We used UPET 0.3.1 with PET-MAD-S 1.6 to calculate the volume per atom and density of 9 crystals that contain antimony, and the table summarizes what came out. The column of mean atomic masses is derived from the formulas, not from the calculations.

\begin{tabular}{lrrr}
\hline
crystal & mean atomic mass (u) & volume per atom (Å³) & density (g/cm³) \\
\hline
Na3Au3Sb2 (R-3m) & 113 & 25.16 & 7.5 \\
NaZnSb (P4/nmm) & 70 & 24.09 & 4.8 \\
KNa2Au3Sb2 (R3m) & 115 & 27.87 & 6.8 \\
SbS2 (C2/c) & 62 & 24.38 & 4.2 \\
AlGaIn2Sb4 (Cm) & 102 & 31.98 & 5.3 \\
In2AuSn2Sb (R3m) & 131 & 27.47 & 7.9 \\
SbF3 (Fm-3m) & 45 & 11.16 & 6.7 \\
AlGaSbP (R3m) & 62 & 24.48 & 4.2 \\
Al5GaSb2As4 (Pmm2) & 62 & 24.92 & 4.2 \\
\hline
\end{tabular}

At one end of the range sits AlGaIn2Sb4, whose volume per atom is 31.98 Å³, and at the other end sits SbF3, with 11.16 Å³. The volume per atom and the mean atomic mass broadly rise together: a larger volume per atom usually comes with a higher mean atomic mass.

AlGaIn2Sb4 and In2AuSn2Sb go against this tendency: with a volume per atom of 31.98 Å³, AlGaIn2Sb4 exceeds In2AuSn2Sb (27.47 Å³) in this respect, yet its mean atomic mass, 102 u, is lower than that of In2AuSn2Sb, 131 u. Although the volume per atom is almost identical for Na3Au3Sb2 (25.16 Å³) and Al5GaSb2As4 (24.92 Å³), the mean atomic mass is 113 u for the former and 62 u for the latter.